Band gaps of crystals of space group C2/m

For 12 crystals of space group C2/m we calculated the band gaps with mBJ in VASP 6.6.1, and the results are gathered in the table below. Structure relaxation was done separately with PBEsol before the calculations shown here. The mean atomic mass is included for reference and is fixed by the formula, not by any calculation.

\begin{tabular}{lrr}
\hline
crystal & mean atomic mass (u) & band gap (eV) \\
\hline
CsK2La3S6 & 68 & 3.604 \\
ZrGe3O8 & 36 & 3.715 \\
MgCd2C3N6 & 31 & 4.057 \\
HfGe3O8 & 44 & 3.810 \\
Sn2Pb2Te3Se & 139 & 0.449 \\
LuY5Ta2O14 & 55 & 4.545 \\
Mg2ZnCdO4 & 36 & 2.647 \\
Ta2O5 & 63 & 3.618 \\
HfSnO4 & 60 & 5.022 \\
LiCrS2 & 31 & 1.743 \\
Mg2ZnO3 & 27 & 4.606 \\
TiGe3O8 & 33 & 3.177 \\
\hline
\end{tabular}

Knowing the band gap of a crystal here does not tell you much about its mean atomic mass, since the two are not related in any obvious way. Averaged over the 8 crystals that contain oxygen, the band gap is 3.893 eV, compared with 2.463 eV for the rest.